# Electron affinity, band gap and surface energy of films with (010) faces

This table holds electron affinity, band gap and surface energy for 11 films with (010) faces. The values come from PBE calculations run in GPAW.

```
crystal,crystal structure,film,electron affinity (eV),band gap (eV),surface energy (J/m²)
Ga2InSb3(010),Imm2,13.5 Å,4.0,0.489,0.42
Ti2SiTe6(010),C2/m,3.6 Å,4.7,0.494,0.17
HfTi2Si3C6(010),Cm,14.5 Å,3.7,0.519,1.69
Ga2Te3(010),Cc,12.9 Å,4.3,0.621,0.26
Al2GaAs2P(010),Cm,8.0 Å,4.0,1.243,0.75
MgZn2O3(010),Imm2,9.8 Å,4.4,1.733,0.91
Ga3In2P5(010),Cm,4.0 Å,3.5,1.952,0.55
KYC4(010),C2/m,5.8 Å,3.1,2.336,0.68
ZrTiO4(010),P2_12_12,12.8 Å,3.9,2.744,1.04
BaI2(010),Pnma,8.2 Å,3.0,3.659,0.11
YTaO4(010),P2/c,5.5 Å,3.0,4.678,0.53
```

In most pairs, the crystal with the larger band gap has the smaller electron affinity. MgZn2O3(010) and HfTi2Si3C6(010) go against this. The band gap is 1.733 eV for MgZn2O3(010) and 0.519 eV for HfTi2Si3C6(010), while the electron affinity is 4.4 eV for MgZn2O3(010) and 3.7 eV for HfTi2Si3C6(010), so MgZn2O3(010) has the larger electron affinity despite its larger band gap.